### Table of band gaps for crystals of space group I-4

We calculated the band gaps of 11 crystals of space group I-4. The method was TPSS, and the program was VASP 6.6.1. The results are in the table. Before these calculations, the structures were relaxed with r2SCAN. We did not calculate the mean atomic mass. We read it off the chemical formula.

| crystal | mean atomic mass (u) | band gap (eV) |
|---|---|---|
| ZrHfGe2O8 | 45 | 4.288 |
| KLaZrSnO6 | 48 | 4.055 |
| AlGaCdSe4 | 75 | 1.838 |
| In2CdS4 | 67 | 1.756 |
| ZnCdGe2P4 | 56 | 1.195 |
| Ga2CuAgSe4 | 78 | 0.313 |
| MgCdPb2P4 | 84 | 0.147 |
| CdGe2SnP4 | 63 | 0.000 |
| MgCdPb2N4 | 76 | 0.000 |
| MgCdPb2As4 | 106 | 0.000 |
| MgCdPb2Sb4 | 130 | 0.000 |

A higher mean atomic mass generally went with a smaller band gap. This was a tendency, not a strict rule. Ga2CuAgSe4 went against this. Its mean atomic mass was higher than that of CdGe2SnP4 (78 u against 63 u). Yet its band gap was larger: 0.313 eV against 0.000 eV. By mean atomic mass, AlGaCdSe4 and MgCdPb2N4 were almost twins, with 75 u and 76 u. By band gap they were not, with 1.838 eV and 0.000 eV.